## Net spin moments per atom of crystals of four elements

For 9 crystals of four elements, net spin moments per atom were calculated with HSEsol, using the unnamed code. The results are tabulated below. These calculations start from structures relaxed with PBEsol. Mean atomic mass is not a calculated result. It follows from the formula.

\begin{tabular}{lrr}
\hline
crystal & mean atomic mass (u) & net moment per atom (μB) \\
\hline
InNi2SbO6 (R3) & 45.0 & 0.0 \\
ScFeBi2O6 (R3) & 61.5 & 0.5 \\
InNi2AsO6 (R3) & 40.3 & 0.0 \\
TiNb2VO8 (Cmm2) & 34.4 & 0.2 \\
NbGaCu4O8 (I-4m2) & 38.9 & 0.3 \\
MnFeSeS (R3m) & 55.5 & 1.2 \\
MnAlBi2O6 (R3) & 59.6 & 0.4 \\
Cs3Mn2CrF12 (Amm2) & 43.8 & 0.6 \\
MnCdSeS (R3m) & 69.6 & 0.0 \\
\hline
\end{tabular}

Within these crystals, net spin moment per atom says little about mean atomic mass. The 6 crystals that contain oxygen have a mean net spin moment per atom of 0.2 μB. The others average 0.6 μB.